### The band gaps of crystals that contain lead compared

The band gaps of 17 crystals that contain lead were calculated with PBE in GPAW 26.7.0, and the results are collected in the following table. Before these calculations, the structures were relaxed with r2SCAN, a different method. The mean atomic mass is simply obtained from the formula of each crystal, not from the calculations.

```
crystal     structure  band gap (eV)  mean atomic mass (u)
V2Pb3O8            C2          2.791                  65.5
HfTiPb2O6       Fm-3m          2.420                  73.7
ZrHfPb2O6        P4mm          2.205                  78.0
SnPbO3           Cmcm          1.925                  74.8
K4PbO4            P-1          1.849                  47.5
SrSn2PbO6      P4/mmm          1.476                  62.8
ZnPbO2           P4mm          1.455                  76.1
NbInPb2O6      P4/mmm          0.963                  71.8
PbS         rock salt          0.480                 119.6
Pb2SeS           R-3m          0.443                 131.4
PbSe        rock salt          0.418                 143.1
Ge4SnPb          P3m1          0.000                 102.7
Si4GePb2C5         Cm          0.000                  55.0
Al2PbC2         P-3m1          0.000                  57.0
TiPbSe3          P4mm          0.000                  98.4
ZrNbPb2O6      P4/mmm          0.000                  69.5
SrAl2PbO6      P4/mmm          0.000                  44.5
```

The band gap does not follow the mean atomic mass in any obvious way here.

These results say nothing about whether each crystal can be made in practice, and a few of them exist so far only on paper.